### Ionisation energy, electron affinity, mean nearest-neighbour distance and surface energy computed for a set of films with (11-20) faces that contain arsenic

The table below lists the ionisation energy, electron affinity, mean nearest-neighbour distance and surface energy of 7 films with (11-20) faces that contain arsenic, all calculated with r2SCAN in VASP.

| crystal | crystal structure | film | ionisation energy (eV) | electron affinity (eV) | mean nearest-neighbour distance (Å) | surface energy (J/m²) |
|---|---|---|---|---|---|---|
| MgBe2As2(11-20) | P-3m1 | 11.3 Å | 4.8 | 3.597 | 2.3393 | 0.77 |
| Tl3AsSe3(11-20) | R3m | 9.8 Å | 4.8 | 3.334 | 2.6830 | 0.24 |
| Ga2In3As5(11-20) | R3m | 6.3 Å | 5.2 | 4.512 | 2.5179 | 0.62 |
| Al2SbAs(11-20) | R3m | 10.5 Å | 5.2 | 4.388 | 2.4964 | 0.67 |
| B3SbAs2(11-20) | P3m1 | 3.5 Å | 5.4 | 4.056 | 2.0114 | 0.96 |
| GaInAs2(11-20) | R3m | 4.2 Å | 5.4 | 3.518 | 2.4510 | 0.48 |
| AlAs(11-20) | wurtzite | 10.0 Å | 5.7 | 3.744 | 2.4287 | 0.79 |

On the whole, the mean nearest-neighbour distance goes down as the surface energy goes up. Expect some exceptions. For Ga2In3As5(11-20) and GaInAs2(11-20) the rule breaks down. The surface energy is 0.62 J/m² for Ga2In3As5(11-20) and 0.48 J/m² for GaInAs2(11-20), while the mean nearest-neighbour distance is 2.5179 Å for Ga2In3As5(11-20) and 2.4510 Å for GaInAs2(11-20), so the mean nearest-neighbour distance of Ga2In3As5(11-20) is larger.